The lattice parameter c, mean nearest-neighbour distance and minimum direct gap given here for 9 crystals of space group R32 are results of PBEsol calculations carried out with ABINIT 10.8.3.

```
crystal,c (Å),mean nearest-neighbour distance (Å),minimum direct gap (eV)
LuYAl2O6,12.5391,1.95,5.3
LaYAl2O6,12.8426,1.98,4.6
YScO3,14.4523,2.14,4.5
LuYO3,14.8335,2.20,4.2
ScGaO3,13.9055,1.99,3.9
YInO3,14.9738,2.18,2.8
AlInO3,13.5965,1.97,2.8
YAl2InO6,12.7152,1.94,2.3
KLiBi2O6,14.2733,2.16,0.3
```

- The lattice parameter c mostly increases along with the mean nearest-neighbour distance.
- An exception is LuYAl2O6: its mean nearest-neighbour distance is larger than that of YAl2InO6 (1.95 Å against 1.94 Å), yet its lattice parameter c is smaller (12.5391 Å against 12.7152 Å).
- A mean lattice parameter c of 12.9233 Å is found for the 4 crystals that contain aluminium, compared with 14.4877 Å for the rest.